# Computed density of states near the Fermi level, work function, surface energy and mean nearest-neighbour distance of films with (11-20) faces that contain arsenic

I ran PBE calculations in VASP 6.6.1 for 14 films with (11-20) faces that contain arsenic, and the table collects the resulting density of states near the Fermi level, work function, surface energy and mean nearest-neighbour distance.

```
crystal,crystal structure,film,DOS within 0.2 eV of the Fermi level (states/eV per atom),work function (eV),surface energy (J/m²),mean nearest-neighbour distance (Å)
TaNbAsP(11-20),P3m1,8.4 Å,0.588,4.2,2.160,2.5168
In2SbAs(11-20),R-3m,8.3 Å,0.567,4.6,0.400,2.8126
Sr2Ag2PbAs(11-20),P-6m2,7.1 Å,0.829,3.7,0.668,2.8626
CoAgAs2(11-20),P-3m1,3.8 Å,0.775,4.6,0.509,2.3745
PtAs2(11-20),CdI2 type,3.6 Å,0.430,4.9,0.342,2.4675
ZnPtAs2(11-20),R3m,8.2 Å,0.336,4.8,0.197,2.4517
NaCuAs(11-20),P6_3/mmc,8.1 Å,1.008,4.4,0.738,2.5357
CoNiAs2(11-20),P-3m1,5.4 Å,0.786,4.9,1.137,2.3020
Cr2SbAs(11-20),P-6m2,5.7 Å,0.556,4.5,1.119,2.5514
NaSn2As2(11-20),R-3m,4.1 Å,0.473,4.2,0.464,2.6651
GaAuAsP(11-20),R3m,3.9 Å,0.420,5.1,0.444,2.3537
Ta2AsP(11-20),P-6m2,8.4 Å,0.461,4.3,2.201,2.5231
NiSnAs2(11-20),R3m,8.0 Å,0.552,4.3,0.258,2.4568
AlInSbAs(11-20),R3m,7.9 Å,0.268,3.9,0.237,2.6725
```

In most cases, a crystal whose work function is larger has a mean nearest-neighbour distance that is smaller. In2SbAs(11-20) and TaNbAsP(11-20) are a case where the trend breaks. Although In2SbAs(11-20) has the larger work function, at 4.6 eV versus 4.2 eV, its mean nearest-neighbour distance is larger, at 2.8126 Å versus 2.5168 Å.